## Table: maximum gap near the Fermi level, distance to the site's neighbours and change in volume per atom of point defects in crystals that contain oxygen

The table lists maximum gap near the Fermi level, distance to the site's neighbours and change in volume per atom for 7 point defects in crystals that contain oxygen, calculated with PBE+D3(BJ) in SIESTA.

```
crystal  crystal structure                      defect  max. gap near the Fermi level (eV)  mean distance to neighbours (Å)  change in volume (%)
ZnO            zinc blende                    6.25% Cl                                0.85                            2.431                 3.946
MgZn5O6               P31m   F-doped, cell of 36 atoms                                1.28                            2.189                 1.835
LiO               P6_3/mmc   N-doped, cell of 32 atoms                                0.63                            1.445                 0.853
Na2O          antifluorite  Mg-doped, cell of 48 atoms                                1.81                            2.110                 0.717
IClO                   R-3   N-doped, cell of 36 atoms                                0.75                            2.062                -0.048
Cu2O                 Pn-3m   N-doped, cell of 24 atoms                                0.49                            1.805                -0.602
CsHSO4              P2_1/c  Rb-doped, cell of 28 atoms                                5.65                            3.215                -2.638
```

Rb-doped CsHSO4 has the largest maximum gap near the Fermi level (5.65 eV), N-doped Cu2O the smallest (0.49 eV). The maximum gap near the Fermi level and the distance to the site's neighbours tend to rise together, with some exceptions. Not every pair follows this. For Mg-doped Na2O the maximum gap near the Fermi level is 1.81 eV, for ZnO with 6.25% Cl it is 0.85 eV, yet the distance to the site's neighbours of Mg-doped Na2O, at 2.110 Å, is smaller than the 2.431 Å of ZnO with 6.25% Cl.